### Calculated phonon-limited resistivity at 300 K, volume per atom and electron–phonon coupling constant of crystals of three elements

The table lists the phonon-limited resistivity at 300 K, volume per atom and electron–phonon coupling constant of 7 crystals of three elements, calculated with r2SCAN in the unnamed plane-wave code.

| crystal | resistivity from phonons at 300 K (μΩ cm) | volume per atom (Å³) | electron–phonon coupling λ |
|---|---|---|---|
| Al3NiRh2 (P4/mmm) | 10 | 12.75 | 0.332 |
| V2Si3Ge (Amm2) | 12 | 13.03 | 0.260 |
| TiWSi4 (F222) | 25 | 13.66 | 0.281 |
| TiMoSi (Fmmm) | 51 | 14.77 | 0.554 |
| Ti5Al4Cu (P4/mmm) | 24 | 15.64 | 0.329 |
| Y3Zn2Pd (P4/mmm) | 36 | 22.16 | 0.449 |
| BaMgIn3 (I-4m2) | 29 | 29.52 | 0.397 |

The phonon-limited resistivity at 300 K mostly follows the volume per atom, being higher in crystals whose volume per atom is larger. Against this, BaMgIn3 has a larger volume per atom than TiMoSi (29.52 Å³ against 14.77 Å³) but a lower phonon-limited resistivity at 300 K (29 μΩ cm against 51 μΩ cm).